Calculated work function and net spin moment per atom of films with (110) faces

For 10 films with (110) faces, the work function and net spin moment per atom were calculated with r2SCAN in VASP, and the results are collected in the following table. The crystal structures had been relaxed beforehand with PBE.

| crystal | crystal structure | film | work function (eV) | net moment per atom (μB) |
|---|---|---|---|---|
| CrAu4(110) | I4/m | 13.9 Å | 4.92 | 0.8 |
| Fe2NiRu(110) | P4/mmm | 4.2 Å | 4.76 | 2.1 |
| AlFe3(110) | Fm-3m | 8.1 Å | 4.74 | 1.9 |
| MnFeCoPt(110) | P4mm | 4.1 Å | 4.74 | 2.4 |
| NiMoSi(110) | half-Heusler | 4.0 Å | 4.59 | 0.0 |
| MnGa(110) | P4/mmm | 9.6 Å | 4.55 | 1.6 |
| MnNi(110) | CsCl type | 10.3 Å | 4.55 | 2.3 |
| VNiSi(110) | half-Heusler | 3.9 Å | 4.52 | 0.3 |
| MnPtSb(110) | half-Heusler | 4.4 Å | 4.49 | 1.4 |
| Fe3Ni2(110) | I4/mmm | 3.5 Å | 4.46 | 2.1 |

At one end of the range lies MnFeCoPt(110), with a net spin moment per atom of 2.4 μB, and at the other end lies NiMoSi(110), with a net spin moment per atom of 0.0 μB. The work function and the net spin moment per atom do not appear to be related in any clear way for the crystals listed here.